Calculated values of mean nearest-neighbour distance and electronic permittivity follow for 14 crystals that contain magnesium. Method: PBEsol. Program: Quantum ESPRESSO.

| crystal | mean nearest-neighbour distance (Å) | electronic relative permittivity |
|---|---|---|
| MgSiAs2 (Pna2_1) | 2.412 | 10.2 |
| Mg3P2 (P-3m1) | 2.579 | 9.4 |
| Mg2C (antifluorite) | 2.347 | 8.9 |
| Mg3ZnSe2S2 (Cmmm) | 2.564 | 7.2 |
| Mg3PbSe4 (P-43m) | 2.631 | 6.0 |
| MgZn2SeS2 (P3m1) | 2.352 | 5.8 |
| MgZn3S4 (P3m1) | 2.330 | 5.5 |
| MgZnS2 (P3m1) | 2.351 | 5.1 |
| MgTiO3 (R-3) | 1.900 | 4.8 |
| MgWO4 (P2/c) | 1.872 | 4.5 |
| MgGeO3 (Cmcm) | 1.937 | 4.0 |
| MgO (Pm-3n) | 1.977 | 2.7 |
| CsMgF3 (cubic perovskite) | 2.261 | 2.5 |
| CaMg3F8 (Pm-3m) | 2.181 | 2.2 |

The electronic permittivity ranges from 2.2 for CaMg3F8 to 10.2 for MgSiAs2. In most cases, a higher electronic permittivity goes with a larger mean nearest-neighbour distance. Compare MgTiO3 and CsMgF3. Electronic permittivity: 4.8 and 2.5. Mean nearest-neighbour distance: 1.900 Å and 2.261 Å. So MgTiO3 has the higher electronic permittivity but the smaller mean nearest-neighbour distance.